## Calculated distance to the site's neighbours, change in volume per atom and density of states near the Fermi level of point defects in crystals that contain sulfur

The table lists distance to the site's neighbours, change in volume per atom and density of states near the Fermi level for 9 point defects in crystals that contain sulfur, calculated with HSE06 in the unnamed plane-wave code.

| crystal | crystal structure | defect | mean distance to neighbours (Å) | change in volume (%) | DOS within 0.4 eV of the Fermi level (states/eV per atom) |
|---|---|---|---|---|---|
| CuAsS | Pnma | Br-doped, cell of 24 atoms | 2.627 | 2.609 | 0.1 |
| Cu2GeS3 | Imm2 | In-doped, cell of 30 atoms | 2.472 | 1.745 | 0.2 |
| ScS | rock salt | Se-doped, cell of 32 atoms | 2.724 | 1.023 | 0.4 |
| TiS | NiAs type | 6.25% Se | 2.528 | 0.978 | 0.4 |
| Nb3S4 | P6_3/m | Ti-doped, cell of 28 atoms | 2.634 | 0.490 | 0.2 |
| V5S4 | I4/m | Ni-doped, cell of 27 atoms | 2.462 | 0.306 | 0.3 |
| Cu2GeSe2S | Imm2 | Ga-doped, cell of 30 atoms | 2.390 | -0.355 | 0.1 |
| NbS | NiAs type | W-doped, cell of 48 atoms | 2.482 | -0.355 | 0.5 |
| Cu3SbS4 | I-42m | Ti-doped, cell of 32 atoms | 2.284 | -1.491 | 0.3 |

Of all entries, Br-doped CuAsS shows the largest change in volume per atom (2.609 %) and Ti-doped Cu3SbS4 the smallest (-1.491 %). Crystals with a larger change in volume per atom tend to have a larger distance to the site's neighbours as well.

In-doped Cu2GeS3 and Ti-doped Nb3S4 do not follow this tendency. In-doped Cu2GeS3 has the larger change in volume per atom (1.745 % against 0.490 %), but its distance to the site's neighbours is smaller (2.472 Å against 2.634 Å). Br-doped CuAsS and Se-doped ScS also depart from the tendency. Br-doped CuAsS has the larger change in volume per atom, 2.609 % compared with 1.023 %, but its distance to the site's neighbours of 2.627 Å is smaller than the 2.724 Å of Se-doped ScS.